For 7 crystals of space group P-4m2, the band gaps were computed with PBE0 in PySCF, and the results appear in the table. Before these calculations, the crystal structures had been relaxed with PBE. The average atomic mass came from the formula alone, not from the calculations.

| crystal | mean atomic mass (u) | band gap (eV) |
|---|---|---|
| AlBSb2 | 70.3 | 1.26 |
| GaAlSb2 | 85.1 | 1.64 |
| Cd2TeSe | 107.8 | 1.79 |
| GaAlAs2 | 61.6 | 2.23 |
| AlInP2 | 50.9 | 3.05 |
| GaAlP2 | 39.7 | 3.05 |
| GaAlN2 | 31.2 | 4.63 |

At one end of the range was GaAlN2, with a band gap of 4.63 eV. At the other was AlBSb2, with 1.26 eV. Crystals with a higher mean atomic mass mostly had a smaller band gap. The tendency did not hold for Cd2TeSe and AlBSb2. Although Cd2TeSe had the higher mean atomic mass, 107.8 u against 70.3 u, its band gap was larger (1.79 eV against 1.26 eV). Along the series GaAlN2 4.63 eV, GaAlP2 3.05 eV, GaAlAs2 2.23 eV, GaAlSb2 1.64 eV, in which one element moved down a group of the periodic table, the band gap fell at every step.